**Properties of point defects in crystals that contain selenium: distance to the site's neighbours and change in volume per atom**

This table gives calculated distance to the site's neighbours and change in volume per atom for 6 point defects in crystals that contain selenium. The calculations used PET-OMAD-S and were run in UPET.

```
crystal,crystal structure,defect,mean distance to neighbours (Å),change in volume (%)
PdSe2,Pa-3,12.5% Sb,2.62,1.931
SnSe,rock salt,25% Bi,2.99,1.770
ZnCdSeS,P3m1,"Cl-doped, −1.5% biaxial strain in the (0001) plane, cell of 36 atoms",2.63,0.386
InAgSe2,R-3m,3.85% Bi,2.94,1.083
Pb4SeS3,R-3m,25% Au,2.87,-5.698
YSe,rock salt,25% P,2.83,-1.513
```

Within this set, the change in volume per atom does not follow the distance to the site's neighbours in any recognizable way. Among these crystals, PdSe2 with 12.5% Sb shows the largest change in volume per atom (1.931 %), while Pb4SeS3 with 25% Au shows the smallest (−5.698 %).